Formation energy, mean nearest-neighbour distance and density of crystals that contain phosphorus from calculation

Here you find 8 crystals that contain phosphorus with their formation energy, mean nearest-neighbour distance and density, each calculated with LDA in CP2K.

| crystal | formation energy (eV/atom) | mean nearest-neighbour distance (Å) | density (g/cm³) |
|---|---|---|---|
| Ga2InBiP2 (P3m1) | -0.148 | 2.42 | 5.86 |
| In4As3P (Pc) | -0.210 | 2.57 | 5.51 |
| Al2In2BiP3 (Amm2) | -0.226 | 2.46 | 4.91 |
| Ga2In4As3P3 (P1) | -0.250 | 2.44 | 5.21 |
| CoNiAsP (Pmm2) | -0.401 | 2.30 | 7.48 |
| AlP2N3 (C2/m) | -0.476 | 1.70 | 3.10 |
| Al5As2P2N (R3m) | -0.564 | 2.23 | 3.19 |
| Al6As4PN (Pm) | -0.584 | 2.24 | 3.61 |

In4As3P has the largest mean nearest-neighbour distance in the table, 2.57 Å, and AlP2N3 has the smallest, 1.70 Å. Sort the table by mean nearest-neighbour distance, and the formation energy mostly increases along with it. Compare Al2In2BiP3 and Ga2InBiP2: the mean nearest-neighbour distance is 2.46 Å for Al2In2BiP3 and 2.42 Å for Ga2InBiP2, while the formation energy is -0.226 eV/atom and -0.148 eV/atom. So Al2In2BiP3 has the larger mean nearest-neighbour distance but a lower formation energy.

Volumes from LDA tend to come out a little too small, which makes the densities a little too high.